The table below gives the distance to the site's neighbours and change in volume per atom of 8 point defects in crystals that contain titanium. All values come from SevenNet-0 calculations carried out in SevenNet 0.13.0.

| crystal | crystal structure | defect | mean distance to neighbours (Å) | change in volume (%) |
|---|---|---|---|---|
| Ti3Rh5 | Pbam | 16.7% Hf | 2.854 | 2.04 |
| Ti3Ta2Si3 | Ama2 | Sb-doped, cell of 32 atoms | 2.858 | 1.89 |
| TiZnO3 | R-3 | 12.5% Cd | 2.286 | 1.85 |
| TiNb3N4 | P-6m2 | 25% C | 2.242 | 1.41 |
| TiTaCN | R3m | F-doped, cell of 28 atoms | 2.428 | 1.19 |
| TiN | rock salt | F-doped, cell of 32 atoms | 2.248 | 0.54 |
| Ti2In5 | P4/mbm | Cd-doped, cell of 28 atoms | 3.090 | −0.09 |
| ZrHfTiN3 | P3m1 | 11.1% Sc | 2.257 | −0.34 |

We find no clear connection between the change in volume per atom and the distance to the site's neighbours of these crystals. The 4 crystals that contain nitrogen have a mean distance to the site's neighbours of 2.294 Å, the others one of 2.772 Å. The distance to the site's neighbours spans a range from 2.242 Å for TiNb3N4 with 25% C to 3.090 Å for Cd-doped Ti2In5.